Elastic constant C13, mean nearest-neighbour distance and longitudinal speed of sound for a set of crystals that contain molybdenum

Each row is one of 8 crystals that contain molybdenum. The columns give the elastic constant C13, mean nearest-neighbour distance and longitudinal speed of sound. These were calculated in the unnamed code with PBEsol.

```
crystal     structure  C13 (GPa)  mean nearest-neighbour distance (Å)  longitudinal speed of sound (km/s)
TaWMo2N2         P4mm     211.02                                2.143                                 6.4
WMoB             P3m1     188.30                                2.154                                 6.3
Ti3Mo3C2O4      P-3m1     177.87                                2.161                                 8.0
TaMo2          P4/mmm     165.26                                2.737                                 5.6
TiNbMoC2          R3m     151.79                                2.117                                 7.7
Nb2Mo3         I4/mmm     148.90                                2.731                                 6.1
VMoC            I-4m2     135.66                                1.994                                 7.3
Ti3Ni2Mo       P4/mmm     119.27                                2.602                                 5.8
```

- The mean nearest-neighbour distance is largest for TaMo2 (2.737 Å) and smallest for VMoC (1.994 Å).
- Crystals with a higher longitudinal speed of sound mostly have a smaller mean nearest-neighbour distance.
- Ti3Mo3C2O4 is an exception. Its longitudinal speed of sound is higher than that of TaWMo2N2 (8.0 km/s against 6.4 km/s). But its mean nearest-neighbour distance is larger: 2.161 Å against 2.143 Å.